### Crystals of space group P3m1 that contain carbon: minimum optical phonon frequency and elastic constant C44

Calculations with GFN1-xTB, carried out in tblite 0.8.0, provide the minimum optical phonon frequency and elastic constant C44 of the 7 crystals of space group P3m1 that contain carbon listed in the table below.

```json
[
  {"crystal": "Si4GeC5", "min. optical phonon at Γ (cm⁻¹)": 117, "C44 (GPa)": 110},
  {"crystal": "Si3SnC4", "min. optical phonon at Γ (cm⁻¹)": 99, "C44 (GPa)": 88},
  {"crystal": "NbSi5C6", "min. optical phonon at Γ (cm⁻¹)": 76, "C44 (GPa)": 73},
  {"crystal": "HfV5CN5", "min. optical phonon at Γ (cm⁻¹)": 62, "C44 (GPa)": 70},
  {"crystal": "Ge4PbC3", "min. optical phonon at Γ (cm⁻¹)": 47, "C44 (GPa)": 33},
  {"crystal": "Si5Ge3PbC3", "min. optical phonon at Γ (cm⁻¹)": 37, "C44 (GPa)": 31},
  {"crystal": "HfSi3C4", "min. optical phonon at Γ (cm⁻¹)": 64, "C44 (GPa)": 3}
]
```

A tendency can be observed for the minimum optical phonon frequency to be higher in crystals whose elastic constant C44 is higher, though not without exceptions. Compared with HfSi3C4, Ge4PbC3 has the higher elastic constant C44 (33 GPa against 3 GPa) and nevertheless the lower minimum optical phonon frequency (47 cm⁻¹ against 64 cm⁻¹), contrary to the tendency. The highest elastic constant C44 in the table belongs to Si4GeC5, at 110 GPa, while the lowest is that of HfSi3C4, at 3 GPa.